## Computed net spin moment per atom outside the frozen 4f shells and formation energy for a set of crystals of space group R-3m

We calculated the net spin moment per atom outside the frozen 4f shells and formation energy of 7 crystals of space group R-3m with PBE in VASP. The results are collected in the table below. Unlike the other columns, the mean atomic mass is fixed by the formula and needs no calculation.

| crystal | net moment per atom, without frozen 4f (μB) | mean atomic mass (u) | formation energy (eV/atom) |
|---|---|---|---|
| NdFe12B6 | 1.01 | 46 | -0.283 |
| DyMn12B6 | 0.60 | 47 | -0.269 |
| Nd2Cr17C3 | 0.00 | 55 | 0.066 |
| Ho2Fe17C3 | 1.55 | 60 | -0.089 |
| Dy4Fe3C6 | 0.00 | 68 | 0.478 |
| Tm2Fe12Co5 | 1.89 | 69 | -0.054 |
| PrCr9Cd2 | 0.01 | 69 | 0.480 |

Among these crystals, the formation energy ranges from -0.283 eV/atom for NdFe12B6 to 0.480 eV/atom for PrCr9Cd2. In general, the formation energy is higher where the mean atomic mass is higher, although there are exceptions. Tm2Fe12Co5 and Dy4Fe3C6 do not follow this tendency. Tm2Fe12Co5 has the higher mean atomic mass (69 u against 68 u), but its formation energy is lower (-0.054 eV/atom against 0.478 eV/atom).